Formation energy and net spin moment per atom of crystals that contain zinc

The table below lists formation energy and net spin moment per atom for 9 crystals that contain zinc, calculated with PBEsol in VASP 6.6.1.

```
crystal             formation energy (eV/atom)  net moment per atom (μB)
Mn3Zn4W (P4/mmm)                          0.22                     1.156
Mn3Zn4Cu (Cmmm)                           0.06                     1.045
Mn2Zn3Ni (P4/mmm)                        −0.03                     0.926
Mn6ZnGeC2 (P4/mmm)                       −0.11                     0.838
Mn6ZnAgN2 (P4/mmm)                       −0.23                     1.055
Mn2ZnS4 (spinel)                         −0.66                     0.572
EuZnCdP2 (P3m1)                          −0.66                     1.399
EuZn2P2 (P-3m1)                          −0.76                     1.398
ZnFe2Co3O8 (Imm2)                        −1.24                     0.357
```

Mn3Zn4W has the highest formation energy, 0.22 eV/atom, and ZnFe2Co3O8 the lowest, −1.24 eV/atom. Across these crystals, formation energy and net spin moment per atom vary without a clear connection.